**Computed c-axis phonon-limited resistivity at 300 K, electron–phonon coupling constant, bulk modulus and lattice parameter c across crystals of space group P-62m that contain palladium**

For 6 crystals of space group P-62m that contain palladium, the c-axis phonon-limited resistivity at 300 K, electron–phonon coupling constant, bulk modulus and lattice parameter c were calculated with PBEsol using the unnamed plane-wave code, and the results are given below.

```
crystal,c-axis phonon-limited resistivity at 300 K (μΩ cm),electron–phonon coupling λ,bulk modulus (GPa),c (Å)
Pd5Mo,47,0.391,230.0,4.435
Zr3Al3Ag2Pd,36,0.269,131.9,4.111
Zr3Al3Cu2Pd,36,0.288,138.2,4.014
ScPdSi,22,0.417,145.2,3.909
Zr3Al3PdIr2,21,0.541,166.6,3.438
Al2Pd,28,0.634,130.8,3.010
```

Crystals with a larger electron–phonon coupling constant mostly have a smaller lattice parameter c, though not without exception. Pd5Mo has a larger electron–phonon coupling constant than Zr3Al3Ag2Pd (0.391 against 0.269), yet its lattice parameter c is larger: 4.435 Å against 4.111 Å.